This table covers 10 crystals that contain titanium. Their maximum atomic spin moments were calculated in GPAW at the PBEsol level. Structural relaxation was done separately, with PBE. The mean atomic mass column is taken from the formulas rather than computed.

```
crystal     structure  mean atomic mass (u)  max. spin moment of an atom (μB)
HfTi2VO8         Cmm2                  37.8                              0.91
TiWSn6           C2/m                 118.0                              0.24
TiCu           P4/mmm                  55.7                              0.50
ZrTi2MoO8        C222                  34.2                              1.22
Cs2BaTiS4       P-3m1                  72.4                              0.55
TiVO4          Pmc2_1                  27.1                              0.97
LaTiFe4Si4       C2/m                  52.2                              0.12
Ti2WMoC2N2         Pm                  53.4                              0.20
Hf2TiSe6         Immm                  97.6                              0.48
Ti4Al7Co         Pmmm                  36.6                              0.76
```

In this set, the maximum atomic spin moment is largest for ZrTi2MoO8 (1.22 μB) and smallest for LaTiFe4Si4 (0.12 μB). Crystals with a larger maximum atomic spin moment tend to have a lower mean atomic mass. Compare Cs2BaTiS4 and LaTiFe4Si4: Cs2BaTiS4 has the larger maximum atomic spin moment, 0.55 μB against 0.12 μB, yet its mean atomic mass of 72.4 u is higher than the 52.2 u found for LaTiFe4Si4. Here too the tendency fails, for Hf2TiSe6 and Ti2WMoC2N2. Hf2TiSe6 has the larger maximum atomic spin moment (0.48 μB against 0.20 μB), and still its mean atomic mass is higher (97.6 u against 53.4 u for Ti2WMoC2N2). Averaged over the 3 entries that contain oxygen, the maximum atomic spin moment is 1.03 μB. For the rest it is 0.41 μB.